Using GPAW 26.7.0 and GLLB-SC, we calculated the minimum direct gaps for 15 crystals of three elements, and the table shows the results. The atomic positions and cell shapes come from an earlier relaxation with PBEsol. Unlike the other properties, the mean atomic mass needs no calculation beyond simple arithmetic, since it comes straight from the formula.

<table>
<tr><th>crystal</th><th>structure</th><th>mean atomic mass (u)</th><th>minimum direct gap (eV)</th></tr>
<tr><td>BaHgTe2</td><td>R-3m</td><td>148</td><td>0.83</td></tr>
<tr><td>Cd4TeSe3</td><td>P3m1</td><td>102</td><td>0.71</td></tr>
<tr><td>Ba2SiO4</td><td>Pnma</td><td>52</td><td>8.78</td></tr>
<tr><td>AlInP2</td><td>R3m</td><td>51</td><td>2.81</td></tr>
<tr><td>Ge3Sn3N8</td><td>R3</td><td>49</td><td>1.82</td></tr>
<tr><td>HfTiO4</td><td>Cmmm</td><td>48</td><td>4.37</td></tr>
<tr><td>AlGa3P4</td><td>P-43m</td><td>45</td><td>2.66</td></tr>
<tr><td>Al2InP3</td><td>P3m1</td><td>44</td><td>3.13</td></tr>
<tr><td>MgZn2S3</td><td>P3m1</td><td>42</td><td>4.07</td></tr>
<tr><td>MgSnO3</td><td>R-3</td><td>38</td><td>5.47</td></tr>
<tr><td>Ca2SnO4</td><td>Pbam</td><td>38</td><td>5.66</td></tr>
<tr><td>Ga3AlN4</td><td>P-43m</td><td>37</td><td>3.82</td></tr>
<tr><td>ZnAl2O4</td><td>spinel</td><td>26</td><td>6.73</td></tr>
<tr><td>Al3GaO6</td><td>R3</td><td>25</td><td>7.73</td></tr>
<tr><td>KHF2</td><td>I4/mcm</td><td>20</td><td>13.37</td></tr>
</table>

Crystals with a larger minimum direct gap tend to have a lower mean atomic mass, though not in every case. The trend does not hold for Ba2SiO4 and Ga3AlN4. With 8.78 eV against 3.82 eV, Ba2SiO4 is the one whose minimum direct gap is larger, but its mean atomic mass is higher (52 u against 37 u). KHF2 has the largest minimum direct gap in the table, at 13.37 eV, and Cd4TeSe3 the smallest, at 0.71 eV.